## Calculated maximum shift of a host atom, outward shift of the neighbours and defect formation energy of molybdenum vacancies

For 13 molybdenum vacancies, the maximum shift of a host atom, outward shift of the neighbours and defect formation energy were calculated in Quantum ESPRESSO 7.5 at the PBE level and are listed below.

| crystal | crystal structure | defect | max. shift of a host atom (Å) | mean outward shift of neighbours (Å) | defect formation energy (eV) |
|---|---|---|---|---|---|
| TaMoN2 | Pmm2 | Mo vacancy, cell of 31 atoms | 0.08 | 0.07 | −0.47 |
| WMoN2 | P3m1 | Mo vacancy (site 1 of 2), −2% biaxial strain in the (0001) plane, cell of 31 atoms | 0.18 | 0.01 | 0.19 |
| Mo3B2 | P4/mbm | Mo vacancy (12-fold site), cell of 29 atoms | 0.07 | −0.04 | 1.38 |
| CuIrMo6 | P4/mmm | Mo vacancy (next to 4 Ir and 8 Mo), cell of 31 atoms | 0.06 | −0.03 | 2.36 |
| Mo2N | P6_3/mmc | Mo vacancy, cell of 23 atoms | 0.18 | 0.06 | 2.38 |
| W2MoSi6 | C222 | Mo vacancy, cell of 35 atoms | 0.12 | −0.08 | 2.57 |
| RuMo | WC type | Mo vacancy, cell of 35 atoms | 0.06 | −0.03 | 2.61 |
| NbMoCN | P3m1 | Mo vacancy, cell of 35 atoms | 0.14 | 0.11 | 2.77 |
| ZrMoSi | Fmmm | Mo vacancy, cell of 23 atoms | 0.11 | 0.00 | 3.04 |
| WMoSi3Ge | P4mm | Mo vacancy, cell of 23 atoms | 0.08 | −0.03 | 3.27 |
| WMo | P4/mmm | Mo vacancy, +0.75% biaxial strain in the (001) plane, cell of 31 atoms | 0.03 | −0.02 | 3.36 |
| MoS2 | – | Mo vacancy, sheet, cell of 35 atoms | 0.04 | 0.01 | 4.55 |
| WMoO6 | P4mm | Mo vacancy, cell of 31 atoms | 1.72 | −0.40 | 15.56 |

Defect formation energy and maximum shift of a host atom do not appear to be related in any clear way here. The defects are neutral, and their energies are for atoms exchanged with the pure elements.